Calculated with PBE+D3(BJ) in VASP, the density of states near the Fermi level and volume per atom of 14 crystals of space group P2/m are collected in the table below. Unlike the other columns, the mean atomic mass comes from the formula rather than from the calculations.

\begin{tabular}{lrrr}
\hline
crystal & mean atomic mass (u) & DOS within 0.2 eV of the Fermi level (states/eV per atom) & volume per atom (Å³) \\
\hline
VCrS4 & 38.5 & 0.6 & 16.115 \\
WMoS4 & 68.0 & 0.3 & 17.031 \\
PtReS4 & 84.9 & 0.5 & 17.417 \\
PtWS4 & 84.5 & 0.5 & 18.282 \\
VAlSe4 & 65.6 & 0.5 & 20.211 \\
HfReSe4 & 113.4 & 0.5 & 20.869 \\
TaAlSe4 & 87.3 & 0.2 & 21.949 \\
NbGaSe4 & 79.8 & 0.3 & 22.114 \\
TaInSe4 & 101.9 & 0.2 & 24.098 \\
TaBiSe4 & 117.6 & 0.2 & 25.244 \\
TiPtTe4 & 125.6 & 0.6 & 25.456 \\
NbPtTe4 & 133.1 & 0.6 & 25.687 \\
NbGaTe4 & 112.2 & 0.5 & 26.837 \\
NbSnTe4 & 120.3 & 0.5 & 28.852 \\
\hline
\end{tabular}

Among these crystals, NbSnTe4 has the largest volume per atom, at 28.852 Å³, while VCrS4 has the smallest, at 16.115 Å³. Where the volume per atom is larger, the mean atomic mass is usually higher too. An exception is VAlSe4 against PtReS4: VAlSe4 has the larger volume per atom of the two (20.211 Å³ against 17.417 Å³), yet its mean atomic mass of 65.6 u is lower than that of PtReS4 (84.9 u). Also at odds with the tendency are NbGaSe4 and HfReSe4. With 22.114 Å³ against 20.869 Å³, NbGaSe4 has the larger volume per atom, while its mean atomic mass is lower (79.8 u compared with 113.4 u for HfReSe4). The 4 crystals that contain sulfur have a mean volume per atom of 17.211 Å³, the others one of 24.132 Å³.